We calculated the change in volume per atom and maximum gap near the Fermi level of 21 point defects in crystals that contain sulfur with r2SCAN. The calculations were run in VASP 6.6.1, and the results are collected in the table below.

| crystal | crystal structure | defect | change in volume (%) | max. gap near the Fermi level (eV) |
|---|---|---|---|---|
| FeS2 | Pnnm | Se-doped, cell of 24 atoms | 1.40 | 1.238 |
| TlS | I4/mcm | Pb-doped, cell of 32 atoms | −2.15 | 0.313 |
| Cd6SeS5 | Cm | 10% As | 0.87 | 1.114 |
| MgZnCd2S4 | Pm | 6.25% Cl | 1.71 | 2.131 |
| In2S3 | R-3c | Si-doped, cell of 30 atoms | −1.50 | 0.680 |
| MgZn2CdS4 | P3m1 | Hg-doped, cell of 32 atoms | 0.12 | 1.947 |
| Cd6Te2Se3S | P3m1 | P-doped, cell of 36 atoms | −2.11 | 0.402 |
| Cd3TeSeS | P3m1 | Br-doped, cell of 36 atoms | 2.63 | 0.347 |
| Mg2Pb4SeS5 | P3m1 | Au-doped, cell of 36 atoms | −1.28 | 0.986 |
| PbS | I4/mmm | 25% Sb, −0.5% biaxial strain in the (001) plane | −0.87 | 0.527 |
| Be3CdSeS3 | P3m1 | Sb-doped, cell of 32 atoms | 1.83 | 0.720 |
| Cu2HgGeS4 | I-42m | Zn-doped, cell of 32 atoms | −1.76 | 0.458 |
| SrS | rock salt | Na-doped, cell of 32 atoms | −0.54 | 3.029 |
| Pb5SeS4 | Immm | 12.5% P | −1.21 | 0.510 |
| Cd3SeS2 | Cmc2_1 | 5.56% Al | −0.36 | 1.432 |
| CdZnS2 | P-4m2 | Au-doped, cell of 32 atoms | −0.88 | 1.480 |
| Cr2S3 | R-3 | P-doped, cell of 30 atoms | −0.44 | 0.300 |
| CuAgS | Pnma | P-doped, cell of 24 atoms | 1.76 | 0.356 |
| ReSeS | F-43m | N-doped, cell of 24 atoms | −1.70 | 0.517 |
| ZnCdSeS | P3m1 | Te-doped, cell of 36 atoms | 2.10 | 1.190 |
| HfTiS4 | Pc | Cl-doped, cell of 24 atoms | 0.40 | 0.471 |

The largest maximum gap near the Fermi level in the table belongs to Na-doped SrS (3.029 eV). The smallest maximum gap near the Fermi level belongs to P-doped Cr2S3 (0.300 eV). In this table the maximum gap near the Fermi level and the change in volume per atom show no clear relation to each other. Averaged over the 4 crystals that contain zinc, the maximum gap near the Fermi level is 1.687 eV, compared with 0.788 eV for the rest.